### Calculated degree of spin polarisation near the Fermi level and net spin moment per atom for crystals of two elements

The following 10 crystals of two elements were calculated with PBE in the unnamed code. The table gives their degree of spin polarisation near the Fermi level and net spin moment per atom. The calculations use geometries relaxed earlier with PBEsol. The column for mean atomic mass is derived from the formula of each crystal and involves no calculation.

```
crystal   structure  degree of spin polarisation (%)  mean atomic mass (u)  net moment per atom (μB)
CoW7           Cmmm                               14                168.23                     0.221
Ni3Pd          Cmmm                               79                 70.62                     0.573
CoMo7          Cmmm                                6                 91.32                     0.227
FeCu           R-3m                               41                 59.70                     1.176
Mn7Co          Cmmm                               74                 55.44                     1.176
Fe7Co          Cmmm                               33                 56.23                     2.214
Fe5Ni2         C2/m                               18                 56.66                     1.862
GaFe3    Cu3Au type                               14                 59.31                     1.723
Fe5Pt2         C2/m                               53                 95.63                     1.993
Fe5Co2         C2/m                               10                 56.73                     2.265
```

In this set, the mean atomic mass does not follow the degree of spin polarisation near the Fermi level in any clear way. Of the crystals in the table, Ni3Pd has the highest degree of spin polarisation near the Fermi level, at 79 %, and CoMo7 has the lowest degree of spin polarisation near the Fermi level, at 6 %.